# Change in volume per atom and distance to the site's neighbours of zirconium-doped crystals

For 14 zirconium-doped crystals, the table gives the change in volume per atom and distance to the site's neighbours as calculated with SevenNet-0 in SevenNet.

| crystal | crystal structure | defect | change in volume (%) | mean distance to neighbours (Å) |
|---|---|---|---|---|
| YSc2N3 | P-3m1 | Zr-doped, cell of 24 atoms | 0.4 | 2.280 |
| ScP | rock salt | Zr-doped, cell of 32 atoms | -0.2 | 2.669 |
| InN | wurtzite | Zr-doped, cell of 36 atoms | -0.2 | 2.099 |
| VO2 | P4_2/mnm | Zr-doped, cell of 24 atoms | 3.4 | 2.105 |
| TiNbCo4 | F-43m | Zr-doped, cell of 24 atoms | 1.3 | 2.861 |
| CeO2 | fluorite | Zr-doped, cell of 24 atoms | -2.2 | 2.280 |
| LiGa3 | Cu3Au type | Zr-doped, cell of 32 atoms | 0.2 | 2.891 |
| HgTe | zinc blende | Zr-doped, cell of 32 atoms | 0.3 | 2.792 |
| HfMoC | P3m1 | Zr-doped, cell of 27 atoms | 0.2 | 2.299 |
| TaNbO5 | Pm | Zr-doped, cell of 28 atoms | 2.0 | 2.105 |
| TiB2 | P6/mmm | Zr-doped, cell of 54 atoms | 1.1 | 2.435 |
| Ti2NbSi2 | P4/mbm | Zr-doped, cell of 30 atoms | 1.3 | 2.718 |
| TiCo2 | cubic Laves | Zr-doped, cell of 24 atoms | 1.7 | 2.853 |
| TaNbCN | Amm2 | Zr-doped, cell of 24 atoms | 1.0 | 2.256 |

Sorting by distance to the site's neighbours does not bring the change in volume per atom values into any clear order. For change in volume per atom, the values run between -2.2 % for Zr-doped CeO2 and 3.4 % for Zr-doped VO2.